Density of states near the Fermi level and mean nearest-neighbour distance of sheets that contain sulfur

Listed here are 6 sheets that contain sulfur with their density of states near the Fermi level and mean nearest-neighbour distance, calculated at the PW91 level using VASP.

```
crystal   DOS within 0.2 eV of the Fermi level (states/eV per atom)  mean nearest-neighbour distance (Å)
NbTeS                                                         0.868                               2.5950
NbWSe2S2                                                      0.590                               2.4882
TaWSe2S2                                                      0.530                               2.4905
NbMoS4                                                        0.492                               2.4346
SnTeS                                                         0.426                               2.7550
TiTeS                                                         0.403                               2.5412
```

The density of states near the Fermi level ranges from 0.403 states/eV per atom for TiTeS to 0.868 states/eV per atom for NbTeS. Sorting the crystals by mean nearest-neighbour distance does not bring their densities of states near the Fermi level into any recognizable pattern. The 3 crystals that contain niobium have a mean density of states near the Fermi level of 0.650 states/eV per atom, and the others one of 0.453 states/eV per atom.